Properties of crystals with the cubic Laves structure: maximum zone-centre phonon frequency without LO shift and lattice parameter a

The table lists the maximum zone-centre phonon frequency without LO shift and lattice parameter a of 11 crystals with the cubic Laves structure, as calculated with SevenNet-0 in SevenNet.

| crystal | max. phonon at Γ, no LO shift (cm⁻¹) | a (Å) |
|---|---|---|
| Co2W | 402.3 | 6.6352 |
| Co2Mo | 396.5 | 6.6476 |
| TaCo2 | 310.7 | 6.7320 |
| NbCo2 | 299.0 | 6.7515 |
| MgCu2 | 285.3 | 7.0244 |
| MgRu2 | 366.2 | 7.2889 |
| MgZn2 | 257.9 | 7.3968 |
| Li2Mg | 464.0 | 7.7924 |
| MgAu2 | 223.5 | 7.7938 |
| NaAu2 | 190.8 | 7.9575 |
| Au2Pb | 147.7 | 8.1162 |

The maximum zone-centre phonon frequency without LO shift ranges from 147.7 cm⁻¹ for Au2Pb to 464.0 cm⁻¹ for Li2Mg. In general, the lattice parameter a is smaller where the maximum zone-centre phonon frequency without LO shift is higher. Not all crystals follow this pattern. For Li2Mg, the maximum zone-centre phonon frequency without LO shift is 464.0 cm⁻¹ and thus higher than the 310.7 cm⁻¹ of TaCo2, while the lattice parameter a of Li2Mg (7.7924 Å) is larger than that of TaCo2 (6.7320 Å). Averaged over the 3 crystals that contain gold, the maximum zone-centre phonon frequency without LO shift is 187.3 cm⁻¹. The remaining crystals average 347.7 cm⁻¹.